Computed ionisation energy and electron affinity, sheets that contain sulfur

For 6 sheets that contain sulfur I calculated the ionisation energy and electron affinity with PW91, using PySCF 2.15.1. The results are in the table. Before these calculations I had relaxed all crystal structures with PBE+D3(BJ).

```
crystal          form  ionisation energy (eV)  electron affinity (eV)
ZrSnS4       2 layers                     6.6                    6.52
PtSnS4       2 layers                     6.1                    4.76
HfSeS        2 layers                     6.0                    5.20
WS2      single layer                     5.7                    3.80
MoSeS        2 layers                     5.7                    4.54
WSeS         2 layers                     5.5                    4.14
```

As a rule in this table, a larger electron affinity goes together with a higher ionisation energy. I note HfSeS against PtSnS4 as an exception: the electron affinity is 5.20 eV vs. 4.76 eV, so the electron affinity of HfSeS is larger, while its ionisation energy, 6.0 eV, is lower than the 6.1 eV I get for PtSnS4. The ionisation energy ranges from 5.5 eV for WSeS to 6.6 eV for ZrSnS4. Mean ionisation energy: 5.7 eV for the 3 crystals that contain selenium, 6.1 eV for the others.